Crystals that contain oxygen and their volume per atom, elastic constant C33, elastic constant C13 and elastic constant C12

For 7 crystals that contain oxygen we ran BEEF-vdW calculations in VASP. The table shows the resulting volume per atom, elastic constant C33, elastic constant C13 and elastic constant C12.

| crystal | volume per atom (Å³) | C33 (GPa) | C13 (GPa) | C12 (GPa) |
|---|---|---|---|---|
| Sr2SiO4 (I4/mmm) | 12.473 | 218 | 78.88 | 81.82 |
| Sb2SeO2 (I4/mmm) | 17.702 | 111 | 36.47 | 74.93 |
| ScAuO2 (R-3m) | 14.401 | 322 | 93.13 | 63.89 |
| Sr2PbO4 (I4/mmm) | 17.071 | 186 | 58.51 | 31.18 |
| Ca6SiGeO2 (P4/mmm) | 21.404 | 121 | 23.62 | 23.66 |
| SnO2 (I-42d) | 22.672 | 15 | 12.70 | 3.56 |
| SiO2 (I-42d) | 15.105 | 91 | 20.46 | -34.53 |

On the whole, a larger volume per atom goes with a lower elastic constant C13 in this table. Expect some exceptions. Compare Sb2SeO2 with SiO2: Sb2SeO2 has a larger volume per atom (17.702 Å³ versus 15.105 Å³), and still its elastic constant C13 of 36.47 GPa is higher than the 20.46 GPa of SiO2. The volume per atom ranges from 12.473 Å³ for Sr2SiO4 up to 22.672 Å³ for SnO2.